The table below lists the net spin moment per atom, density of states near the Fermi level, mean nearest-neighbour distance and formation energy of 9 crystals that contain boron, which I calculated with PBEsol in VASP.

```
crystal          net moment per atom (μB)  DOS within 0.2 eV of the Fermi level (states/eV per atom)  mean nearest-neighbour distance (Å)  formation energy (eV/atom)
GdNi3B (Pm-3m)                        1.5                                                      0.945                                 2.16                       −0.38
Fe2CoPdB2 (Cm)                        0.9                                                      0.855                                 2.09                       −0.18
MnFeB2 (Pmc2_1)                       0.8                                                      0.501                                 1.96                       −0.51
MnCoPt2B2 (Cm)                        0.7                                                      0.738                                 2.11                       −0.17
CaMnB4C4 (P4/m)                       0.4                                                      0.117                                 1.74                        0.05
CoPtB (Fmmm)                          0.3                                                      0.978                                 2.24                       −0.04
FeCoB2 (Imma)                         0.3                                                      0.598                                 1.95                       −0.44
BaMoB2O6 (R-3)                        0.2                                                      0.370                                 1.58                       −2.44
FePdB2 (I-4m2)                        0.2                                                      0.627                                 1.99                       −0.22
```

Of all entries, CoPtB shows the highest density of states near the Fermi level (0.978 states/eV per atom), while CaMnB4C4 shows the lowest density of states near the Fermi level (0.117 states/eV per atom). In general, a higher density of states near the Fermi level goes with a larger mean nearest-neighbour distance in this set, with some exceptions. An example against the trend: Fe2CoPdB2 has a higher density of states near the Fermi level than MnCoPt2B2, 0.855 states/eV per atom compared with 0.738 states/eV per atom, and still a smaller mean nearest-neighbour distance, 2.09 Å compared with 2.11 Å.